This table holds calculated elastic constant C33, elastic constant C13 and density for 11 crystals of three elements. The method was WC, and the program was SIESTA.

```
crystal,structure,C33 (GPa),C13 (GPa),density (g/cm³)
ZnPbS2,R-3m,138.5,65.54,6.8
MgSiAs2,I-42d,67.3,52.43,3.5
ZnCdO2,P-4m2,144.9,119.10,6.2
MgGeN2,R3m,289.6,53.84,4.2
HgPbS2,P3m1,76.7,40.00,6.7
AlBiO3,R-3c,371.6,95.15,8.7
LiBeP,P4/nmm,124.4,24.05,2.0
BaPbF6,R-3m,128.4,31.30,6.0
Y2GaN3,I4/mmm,293.6,106.24,6.1
InAlSb2,I-42d,72.1,37.60,5.0
LiYS2,R-3m,77.0,25.44,3.4
```

In most cases, where the density is higher, the elastic constant C13 is higher. BaPbF6 goes against this. Its density is higher than that of MgSiAs2 (6.0 g/cm³ against 3.5 g/cm³). Yet its elastic constant C13 is lower (31.30 GPa against 52.43 GPa).

BaPbF6 and Y2GaN3 have nearly the same density, 6.0 g/cm³ and 6.1 g/cm³. Their elastic constant C13 differs clearly: 31.30 GPa against 106.24 GPa. The density spans from 2.0 g/cm³ for LiBeP to 8.7 g/cm³ for AlBiO3.